## Point defects in crystals that contain molybdenum: density of states near the Fermi level and outward shift of the neighbours

Below are density of states near the Fermi level and outward shift of the neighbours of 9 point defects in crystals that contain molybdenum. All values were calculated with PBEsol in the unnamed code.

\begin{tabular}{lrrrr}
\hline
crystal & crystal structure & defect & DOS within 0.4 eV of the Fermi level (states/eV per atom) & mean outward shift of neighbours (Å) \\
\hline
TaV4Mo & F-43m & V-on-Ta antisite, cell of 24 atoms & 0.702 & 0.0 \\
WMo4C5 & Amm2 & W-on-Mo antisite (site 1 of 2), cell of 30 atoms & 0.203 & 0.0 \\
NbMo3As4 & Pm & Mo vacancy (site 3 of 3), −1\% biaxial strain in the (001) plane, cell of 31 atoms & 0.542 & -0.1 \\
W2Mo & CdI2 type & Mo-on-W antisite, cell of 27 atoms & 0.530 & 0.0 \\
TiNb2Mo4 & Fmm2 & Nb-on-Ti antisite, cell of 28 atoms & 0.789 & 0.0 \\
CrMoCN & P-6m2 & C-on-N antisite, cell of 32 atoms & 0.367 & 0.0 \\
ZrHf2MoPb2 & Immm & Pb-on-Hf antisite, cell of 36 atoms & 0.631 & 0.1 \\
TiMoN2 & C2/m & Mo vacancy (site 3 of 3), cell of 31 atoms & 0.429 & 0.0 \\
TaWMoP3 & P3m1 & P vacancy (next to 3 Mo and 3 Ta), cell of 23 atoms & 0.500 & 0.0 \\
\hline
\end{tabular}

In this set, density of states near the Fermi level does not follow outward shift of the neighbours in any clear way. For the 3 crystals that contain tungsten, mean density of states near the Fermi level is 0.411 states/eV per atom. For all others it is 0.577 states/eV per atom.